Table of density and volume per atom for crystals that contain tellurium

Listed are 10 crystals that contain tellurium with their density and volume per atom, as calculated by PBEsol in the unnamed plane-wave code. Mean atomic masses are given for reference and were obtained from the formulae, not from the calculations.

| crystal | density (g/cm³) | mean atomic mass (u) | volume per atom (Å³) |
|---|---|---|---|
| Pb6Te3Se2S (Pmm2) | 8.2 | 151 | 30.5 |
| CdPb4Te5 (I4/m) | 8.2 | 158 | 32.1 |
| HgZnTe2 (P-4m2) | 7.0 | 130 | 31.0 |
| Cd3Hg3Te4Se2 (P3m1) | 6.9 | 134 | 32.3 |
| GeSn2TeSe3 (Cm) | 6.1 | 96 | 26.2 |
| CdCu2SiTe4 (Aem2) | 5.9 | 97 | 27.5 |
| Cd2Pb2TeS3 (R3m) | 5.6 | 108 | 31.8 |
| AlCd2AgTe4 (Pmm2) | 5.6 | 109 | 32.2 |
| Na2TeO3 (Pma2) | 3.9 | 37 | 15.8 |
| Ca2Mg4TeS5 (C2/m) | 3.2 | 39 | 20.4 |

The mean atomic mass and the volume per atom tend to rise together, with a higher mean atomic mass usually accompanied by a larger volume per atom. The tendency does not hold for Pb6Te3Se2S compared with AlCd2AgTe4. With mean atomic mass values of 151 u and 109 u, their volumes per atom are 30.5 Å³ and 32.2 Å³, so the volume per atom of Pb6Te3Se2S is smaller. If the table is divided, the 5 crystals that contain cadmium give a mean volume per atom of 31.2 Å³, and the others give 24.8 Å³.